## The minimum direct gap and density of crystals that contain hydrogen

The 6 crystals that contain hydrogen in the table below are compared by their minimum direct gap and density. Every entry is a calculated value, obtained with PBE+D3(BJ) as implemented in VASP 6.6.1.

| crystal | structure | minimum direct gap (eV) | density (g/cm³) |
|---|---|---|---|
| Y2HSe2I | Pmm2 | 0.38 | 5.508 |
| BaAlGeH | P3m1 | 1.19 | 4.731 |
| LuCuH2F2 | R3m | 1.87 | 5.913 |
| LiLaH2F2 | R3m | 2.69 | 4.290 |
| K2ZnSiH8 | P3m1 | 2.38 | 1.444 |
| ZrV2H2O6 | P-3m1 | 2.77 | 3.005 |

- The highest density in the table belongs to LuCuH2F2 (5.913 g/cm³), the lowest to K2ZnSiH8 (1.444 g/cm³).
- Crystals with a higher density tend, on the whole, to have a smaller minimum direct gap.
- The tendency does not hold everywhere. For LuCuH2F2, the density is 5.913 g/cm³, above the 5.508 g/cm³ of Y2HSe2I, but the minimum direct gap of LuCuH2F2, 1.87 eV, is larger than that of Y2HSe2I, 0.38 eV.